## Point defects in crystals that contain tungsten: maximum gap near the Fermi level and defect formation energy

This table holds calculated maximum gap near the Fermi level and defect formation energy for 12 point defects in crystals that contain tungsten. The method is r2SCAN+D3(BJ), and the program is VASP 6.6.1.

```
crystal     crystal structure                                            defect  max. gap near the Fermi level (eV)  defect formation energy (eV)
WS2                  P6_3/mmc                 S-on-W antisite, cell of 24 atoms                                0.38                          7.61
W3MoSe5S3                P3m1         S vacancy (site 2 of 3), cell of 35 atoms                                0.23                          3.83
W2Mo2Se3S5               P3m1         S vacancy (site 5 of 5), cell of 35 atoms                                0.54                          3.68
WMo3Se2S6                  Cm         S vacancy (site 2 of 6), cell of 23 atoms                                0.35                          3.58
WMo3S8                   Imm2         S vacancy (site 4 of 4), cell of 23 atoms                                0.46                          3.49
WSeS                       Pm        Se vacancy (site 2 of 4), cell of 23 atoms                                0.39                          3.24
W2SeS3                  P-3m1                      Se vacancy, cell of 35 atoms                                0.42                          2.77
W2TeSe2S                 P3m1                      Te vacancy, cell of 23 atoms                                0.66                          1.88
W2Se3S                   C2/m                Se-on-S antisite, cell of 24 atoms                                1.07                          0.54
WMo3Se8                 P-6m2  W-on-Mo antisite (site 1 of 2), cell of 48 atoms                                0.98                          0.40
WMoSeS3                  P3m1                S-on-Se antisite, cell of 24 atoms                                1.01                         -0.53
WMoSe2S2                 P3m1  S-on-Se antisite (site 3 of 4), cell of 36 atoms                                0.58                         -0.60
```

The maximum gap near the Fermi level ranges from 0.23 eV for the S vacancy in W3MoSe5S3 up to 1.07 eV for the Se-on-S antisite in W2Se3S. Crystals with a higher defect formation energy mostly have a smaller maximum gap near the Fermi level. The Se vacancy in WSeS and the S vacancy in W2Mo2Se3S5 are one counterexample. The defect formation energy of the S vacancy in W2Mo2Se3S5 (3.68 eV) is higher than that of the Se vacancy in WSeS (3.24 eV), but the maximum gap near the Fermi level of the S vacancy in W2Mo2Se3S5 (0.54 eV) is larger than that of the Se vacancy in WSeS (0.39 eV).